The table below lists the band gap and electron affinity of 9 sheets that contain tellurium, calculated with LDA in Quantum ESPRESSO. All structures were first relaxed with PBE+D3(BJ) and then used as they were.

| crystal | form | band gap (eV) | electron affinity (eV) |
|---|---|---|---|
| GaGeTe | 2 layers | 0.4 | 4.5 |
| Sb2Te3 | 3 layers | 0.2 | 4.6 |
| Sc2Te3 | 3 layers | 0.2 | 5.2 |
| GaTe | single layer | 1.4 | 4.1 |
| Hf3TeSe5 | single layer | 0.3 | 5.2 |
| InTe | single layer | 1.4 | 4.2 |
| PtTe2 | turned 180°, Te over Te | 0.3 | 4.5 |
| Sb2Te2Se | 3 layers | 0.2 | 4.7 |
| In4Te2SeS | single layer | 1.3 | 4.6 |

As a rule, the electron affinity tends to be smaller where the band gap is larger. An example that does not fit is Hf3TeSe5, whose band gap (0.3 eV) is larger than that of Sb2Te3 (0.2 eV), although its electron affinity (5.2 eV) is larger than that of Sb2Te3 (4.6 eV). The tendency also fails for In4Te2SeS and PtTe2. Although the band gap of In4Te2SeS (1.3 eV) is larger than that of PtTe2 (0.3 eV), the electron affinity of In4Te2SeS (4.6 eV) is larger than that of PtTe2 (4.5 eV).